Here are the calculated Poisson's ratio, longitudinal speed of sound and density of 8 crystals of three elements. Method: PET-OMAD-S, run in UPET.

```
crystal   structure  Poisson's ratio  longitudinal speed of sound (km/s)  density (g/cm³)
Sn3SbAs2       Immm            0.309                                3.71              7.0
MgPb3S4       Pm-3m            0.280                                3.86              6.7
Al3Ru4Ge      Im-3m            0.288                                6.30              8.8
TaNbP2         Pmm2            0.260                                6.03              9.0
SnPbTe2      P4/mmm            0.289                                3.08              7.5
Sc5GaN6        C2/m            0.210                                8.88              4.8
TiTa2Al9       C2/m            0.202                                6.30              5.8
Nb6C5N        P-31m            0.279                                7.77              8.1
```

The Poisson's ratio is highest for Sn3SbAs2, with 0.309, and lowest for TiTa2Al9, with 0.202. A higher Poisson's ratio tends to go with a lower longitudinal speed of sound. Al3Ru4Ge and TaNbP2 break the trend. With 0.288, the Poisson's ratio of Al3Ru4Ge is higher than the 0.260 of TaNbP2. The longitudinal speed of sound of Al3Ru4Ge is higher, though: 6.30 km/s against 6.03 km/s. The Poisson's ratio of Al3Ru4Ge is 0.288, close to the 0.289 of SnPbTe2. Yet the longitudinal speed of sound is 6.30 km/s for Al3Ru4Ge and 3.08 km/s for SnPbTe2.